**Calculated minimum optical phonon frequency, mean nearest-neighbour distance and maximum zone-centre phonon frequency without LO shift of crystals of space group P6_222**

Below are the minimum optical phonon frequency, mean nearest-neighbour distance and maximum zone-centre phonon frequency without LO shift of 7 crystals of space group P6_222, all calculated in SevenNet at the SevenNet-l3i5 level.

```
crystal  min. optical phonon at Γ (cm⁻¹)  mean nearest-neighbour distance (Å)  max. phonon at Γ, no LO shift (cm⁻¹)
LaAl2B                             31.11                                2.426                                655.22
LaZn2B                            -30.34                                2.365                                549.56
CrSi2                             121.17                                2.472                                390.80
WSi2                               86.95                                2.576                                365.68
MoSi2                             111.12                                2.568                                328.60
Mg2Co                            -103.61                                2.632                                265.99
Mg2Pt                              33.19                                2.740                                260.68
```

The mean nearest-neighbour distance ranges from 2.365 Å for LaZn2B to 2.740 Å for Mg2Pt. Crystals with a higher maximum zone-centre phonon frequency without LO shift mostly have a smaller mean nearest-neighbour distance. The trend fails for LaAl2B against LaZn2B. With the higher maximum zone-centre phonon frequency without LO shift (655.22 cm⁻¹ against 549.56 cm⁻¹), LaAl2B has the larger mean nearest-neighbour distance (2.426 Å against 2.365 Å). Replacing one element by the next in its group raises the mean nearest-neighbour distance each time: CrSi2 2.472 Å, MoSi2 2.568 Å, WSi2 2.576 Å. Imaginary phonon frequencies appear in the table with a negative sign. Where they occur, the structure is not stable in this form.